### Results for crystals that contain selenium: net spin moments per atom

The following table holds net spin moments per atom of 17 crystals that contain selenium, as computed with PBE in GPAW 26.7.0. The structures come from an earlier relaxation with PBEsol, a different method from the one used here. We take the mean atomic mass from the formula, not from the calculations.

```
crystal        structure  mean atomic mass (u)  net moment per atom (μB)
Li2VSe2             Fmm2                  44.6                       0.6
Li2FeP2Se6          P312                  55.0                       0.4
Mn4TeSeS2          P-6m2                  61.3                       1.9
MnSe           rock salt                  67.0                       0.0
FeSe                R-3m                  67.4                       0.0
Fe5CuSe6           P-3m1                  68.0                       0.4
MnCdCu4Si2Se8         Pm                  69.3                       0.3
MnCdSeS               Cm                  69.6                       1.2
VGaCu2Se4            I-4                  70.5                       0.2
Cr5FeTe3Se3         P3m1                  78.0                       1.5
Mn2TeSe             C222                  79.1                       0.0
Mn2TeSe            P-6m2                  79.1                       0.0
Mn2TeSe             P3m1                  79.1                       2.5
NiMo6Se8             R-3                  84.4                       0.0
CrAgTeSe             R3m                  91.6                       0.8
MnSbSe2I            C2/m                  92.3                       1.0
MnFePb4Te2Se4       P3m1                 125.9                       0.7
```

A close match in mean atomic mass (78.0 u for Cr5FeTe3Se3, 79.1 u for Mn2TeSe (C222)) goes with a clear difference in net spin moment per atom (1.5 μB against 0.0 μB). The mean atomic mass and the net spin moment per atom vary here without any clear connection. Mean net spin moment per atom: 1.1 μB for the 7 crystals that contain tellurium, 0.4 μB for all others.

These calculations do not show whether all of these crystals can be made, and some exist only on paper.